The table below lists 6 crystals that contain phosphorus together with their Drude plasma energy, electron–phonon coupling constant and mean nearest-neighbour distance, all of which were calculated with PBEsol in the unnamed code.

```
crystal              Drude plasma energy (eV)  electron–phonon coupling λ  mean nearest-neighbour distance (Å)
LiCu2P2 (I4/mmm)                         4.87                       0.209                               2.3646
Rh2P (antifluorite)                      6.78                       0.177                               2.3741
CaRh2P2 (I4/mmm)                         3.04                       0.524                               2.4487
TaWMoP3 (P3m1)                           4.57                       0.319                               2.4556
SrRh2P2 (I4/mmm)                         4.36                       0.506                               2.5139
BaRh2P2 (I4/mmm)                         4.29                       0.488                               2.5347
```

On the whole, the Drude plasma energy and the electron–phonon coupling constant move in opposite directions: where the Drude plasma energy is higher, the electron–phonon coupling constant is mostly smaller, with some exceptions. A counterexample is provided by SrRh2P2, whose Drude plasma energy of 4.36 eV is higher than the 4.29 eV of BaRh2P2, while its electron–phonon coupling constant (0.506) is nevertheless larger than the 0.488 of BaRh2P2. Of all the crystals in the table, CaRh2P2 has the largest electron–phonon coupling constant, at 0.524, whereas Rh2P has the smallest electron–phonon coupling constant, at 0.177. Going down a group for one element while keeping the rest fixed, as in CaRh2P2 0.524, SrRh2P2 0.506, BaRh2P2 0.488, the electron–phonon coupling constant decreases steadily.